Band gaps of crystals of space group R3m that contain phosphorus

This table reports the band gaps of 7 crystals of space group R3m that contain phosphorus, calculated with PBE using GPAW 26.7.0 with local orbitals. The geometries used here come from an earlier relaxation with PBEsol. Mean atomic masses were obtained from the formulas and are not outputs of the calculations.

| crystal | mean atomic mass (u) | band gap (eV) |
|---|---|---|
| Al2AsP | 40.0 | 1.40 |
| AlGa3AsP3 | 50.5 | 1.35 |
| Al2SbP | 51.7 | 0.42 |
| AlGa3SbP3 | 56.4 | 0.54 |
| Ga2AsP | 61.3 | 1.07 |
| Li4GaAu2P | 65.3 | 0.00 |
| CdSnP2 | 73.3 | 0.00 |

There is a general tendency for the band gap to be smaller where the mean atomic mass is higher. One deviation concerns Ga2AsP and Al2SbP, where the mean atomic mass is higher for Ga2AsP (61.3 u, compared with 51.7 u for Al2SbP) but the band gap of Ga2AsP (1.07 eV) is larger than that of Al2SbP (0.42 eV). The 3 crystals that contain arsenic have a mean band gap of 1.27 eV, compared with 0.24 eV for the rest.